The table below holds 12 crystals that contain mercury. Its columns give the longitudinal speed of sound, bulk modulus, Poisson's ratio and mean nearest-neighbour distance. The values come from calculations with PET-OMat-S in UPET.

| crystal | longitudinal speed of sound (km/s) | bulk modulus (GPa) | Poisson's ratio | mean nearest-neighbour distance (Å) |
|---|---|---|---|---|
| Hg4Te3Se (P-43m) | 2.7 | 35 | 0.32 | 2.80 |
| Zn3CdHg2S6 (P1) | 4.1 | 58 | 0.33 | 2.41 |
| NaSrInHg (P4/mmm) | 2.3 | 22 | 0.35 | 3.38 |
| ZnHgS2 (P3m1) | 3.9 | 58 | 0.32 | 2.42 |
| LiHg (CsCl type) | 2.6 | 30 | 0.17 | 2.89 |
| Be3HgSeS3 (P3m1) | 5.1 | 72 | 0.28 | 2.19 |
| CdHgS2 (P-4m2) | 3.5 | 51 | 0.35 | 2.58 |
| Mn2HgTe3 (I-4m2) | 2.9 | 32 | 0.33 | 2.77 |
| MgHgTeSe (R3m) | 3.2 | 38 | 0.34 | 2.72 |
| Ag2HgGeTe3Se (Ama2) | 3.0 | 38 | 0.35 | 2.64 |
| Mg2Hg4Te3S3 (P3m1) | 3.1 | 39 | 0.34 | 2.65 |
| MgHg4Te2Se3 (R3m) | 2.9 | 38 | 0.34 | 2.73 |

A higher longitudinal speed of sound usually means a smaller mean nearest-neighbour distance in this table. The link is a tendency, not an exact one. An exception appears with MgHgTeSe and Ag2HgGeTe3Se. Of the two, MgHgTeSe has the higher longitudinal speed of sound: 3.2 km/s versus 3.0 km/s. Its mean nearest-neighbour distance, however, is larger: 2.72 Å versus 2.64 Å. The mean nearest-neighbour distance is largest for NaSrInHg (3.38 Å). It is smallest for Be3HgSeS3 (2.19 Å).